Using the unnamed code at the HSE06 level, we obtain the density of states near the Fermi level and transverse speed of sound of 9 crystals that contain hafnium, listed in the table.

| crystal | DOS within 0.2 eV of the Fermi level (states/eV per atom) | transverse speed of sound (km/s) |
|---|---|---|
| HfTi3CN3 (Pm-3m) | 0.300 | 5.1 |
| Hf3C2N (I4/mmm) | 0.158 | 4.0 |
| Hf2AlN (R-3m) | 0.292 | 3.1 |
| HfTa3C4 (Pmmm) | 0.261 | 4.1 |
| HfTi2N (Cmmm) | 0.283 | 3.7 |
| HfZn3Ga3 (R-3m) | 0.219 | 2.6 |
| HfTiAl4 (F-43m) | 0.209 | 4.3 |
| ZrHf3N4 (P4/mmm) | 0.262 | 3.6 |
| HfTa3CN3 (Pm-3m) | 0.376 | 3.4 |

The largest value of the density of states near the Fermi level belongs to HfTa3CN3 (0.376 states/eV per atom) and the smallest to Hf3C2N (0.158 states/eV per atom). We find no clear connection between the transverse speed of sound and the density of states near the Fermi level here.